For 6 crystals of space group P4mm, we calculated the minimum direct gaps with HSE06, running PySCF. Here is what came out. All geometries come from an earlier relaxation with PBE. The mean atomic mass is given by the formula of each crystal and is not an output of the calculations.

| crystal | mean atomic mass (u) | minimum direct gap (eV) |
|---|---|---|
| CsTlBrCl | 113.16 | 3.657 |
| LiNbO3 | 29.57 | 3.980 |
| RbNbO3 | 45.27 | 3.926 |
| PbTiO3 | 60.61 | 3.817 |
| SnPbO3 | 74.78 | 2.857 |
| KNbO3 | 36.00 | 3.699 |

On the whole, the minimum direct gap goes down as the mean atomic mass goes up, although some crystals may not fit the trend. A case that breaks the pattern is CsTlBrCl next to SnPbO3. Its mean atomic mass is higher, 113.16 u compared with 74.78 u, and still its minimum direct gap is larger, 3.657 eV compared with 2.857 eV. Averaged over the 3 crystals that contain niobium, the minimum direct gap is 3.868 eV. The other crystals average 3.444 eV. The minimum direct gap ranges from 2.857 eV for SnPbO3 up to 3.980 eV for LiNbO3.